Table of mean nearest-neighbour distance and lattice parameter b for crystals of space group P2/m that contain carbon

This table covers 16 crystals of space group P2/m that contain carbon. For each, it gives the mean nearest-neighbour distance and lattice parameter b. We calculated them with r2SCAN in GPAW.

\begin{tabular}{lrr}
\hline
crystal & mean nearest-neighbour distance (Å) & b (Å) \\
\hline
TaNbW2C4 & 2.195 & 3.1238 \\
Zr6CN5 & 2.287 & 3.2551 \\
TiTa2NbC4 & 2.212 & 3.1404 \\
TiTaC2 & 2.176 & 3.1162 \\
VWCN & 2.108 & 2.8607 \\
Ta2W2CN & 2.133 & 3.0632 \\
Ta8NbWC10 & 2.218 & 3.1471 \\
TiWCN & 2.116 & 2.9315 \\
TiNbC2 & 2.177 & 3.1196 \\
ZrTa7C8 & 2.232 & 3.1769 \\
Hf2VC3 & 2.221 & 3.1931 \\
TiTaNb2C4 & 2.211 & 3.1389 \\
Ti8CN3 & 2.079 & 3.0550 \\
Ti3TaNb2C6 & 2.178 & 3.1188 \\
ZrHf2C3 & 2.330 & 3.3006 \\
Ti3Ta2NbC6 & 2.174 & 3.1168 \\
\hline
\end{tabular}

The lattice parameter b ranges from 2.8607 Å for VWCN to 3.3006 Å for ZrHf2C3. The mean nearest-neighbour distance tends to follow the lattice parameter b. When the lattice parameter b is larger, the mean nearest-neighbour distance is mostly larger.

An exception is TiNbC2. Its lattice parameter b of 3.1196 Å is larger than the 3.1188 Å of Ti3TaNb2C6. Its mean nearest-neighbour distance of 2.177 Å is smaller than the 2.178 Å of Ti3TaNb2C6. A mean lattice parameter b of 3.2442 Å holds for the 3 crystals that contain zirconium. The other crystals have a mean lattice parameter b of 3.0865 Å.